# Electron affinity and band gap of films with (110) faces

For 6 films with (110) faces we computed the electron affinity and band gap with PBEsol in GPAW 26.7.0, and the results are collected in the table.

```
crystal	crystal structure	film	electron affinity (eV)	band gap (eV)
C(110)	diamond	6.3 Å, H-capped	1.0	2.274
Ga3AsP2(110)	Cmc2_1	3.8 Å	3.5	2.092
Mg2ZnSnO4(110)	–	8 Å, Sn at the surface	2.8	1.838
Ge3Sn(110)	C2/m	8.0 Å, H-capped	3.6	1.097
HfC(110)	zinc blende	3.5 Å	3.2	0.623
BAs(110)	zinc blende	15.2 Å	4.9	0.192
```

There is a tendency in the table: a larger electron affinity mostly comes with a smaller band gap. Compare Ga3AsP2(110) with Mg2ZnSnO4(110). Although Ga3AsP2(110) has a larger electron affinity (3.5 eV versus 2.8 eV), its band gap is larger (2.092 eV versus 1.838 eV). In the band gap column the two ends are C(110) and BAs(110): C(110) has the largest band gap with 2.274 eV, and BAs(110) the smallest band gap with 0.192 eV.